Calculations with vdW-DF-C09 in SIESTA gave the minimum direct gap, maximum zone-centre phonon frequency without LO shift and volume per atom of 8 crystals that contain tin, which are listed in the table.

```json
[
  {"crystal": "Ba2SnO4 (I4/mmm)", "minimum direct gap (eV)": 2.7, "max. phonon at Γ, no LO shift (cm⁻¹)": 619, "volume per atom (Å³)": 16.578},
  {"crystal": "MgGe2SnO7 (C2)", "minimum direct gap (eV)": 2.2, "max. phonon at Γ, no LO shift (cm⁻¹)": 900, "volume per atom (Å³)": 12.514},
  {"crystal": "BaSnO2 (P4/nmm)", "minimum direct gap (eV)": 2.1, "max. phonon at Γ, no LO shift (cm⁻¹)": 399, "volume per atom (Å³)": 19.090},
  {"crystal": "ZnGe2SnO7 (C2)", "minimum direct gap (eV)": 1.9, "max. phonon at Γ, no LO shift (cm⁻¹)": 897, "volume per atom (Å³)": 12.464},
  {"crystal": "Li2ZnSnS4 (I-42m)", "minimum direct gap (eV)": 1.7, "max. phonon at Γ, no LO shift (cm⁻¹)": 417, "volume per atom (Å³)": 21.118},
  {"crystal": "SnPbBr6 (P312)", "minimum direct gap (eV)": 1.3, "max. phonon at Γ, no LO shift (cm⁻¹)": 200, "volume per atom (Å³)": 33.959},
  {"crystal": "PtSnSeS3 (P3m1)", "minimum direct gap (eV)": 1.2, "max. phonon at Γ, no LO shift (cm⁻¹)": 328, "volume per atom (Å³)": 21.171},
  {"crystal": "Li2SnTe3 (Imm2)", "minimum direct gap (eV)": 0.5, "max. phonon at Γ, no LO shift (cm⁻¹)": 364, "volume per atom (Å³)": 32.342}
]
```

The minimum direct gap ranged from 0.5 eV for Li2SnTe3 to 2.7 eV for Ba2SnO4. A larger volume per atom tended to go with a smaller minimum direct gap in this table. Not every pair followed it. Ba2SnO4 had a larger volume per atom than ZnGe2SnO7 (16.578 Å³ against 12.464 Å³), but a minimum direct gap of 2.7 eV, which was larger than the 1.9 eV of ZnGe2SnO7. The 4 crystals that contain oxygen averaged 2.2 eV in minimum direct gap, while all other crystals averaged 1.2 eV.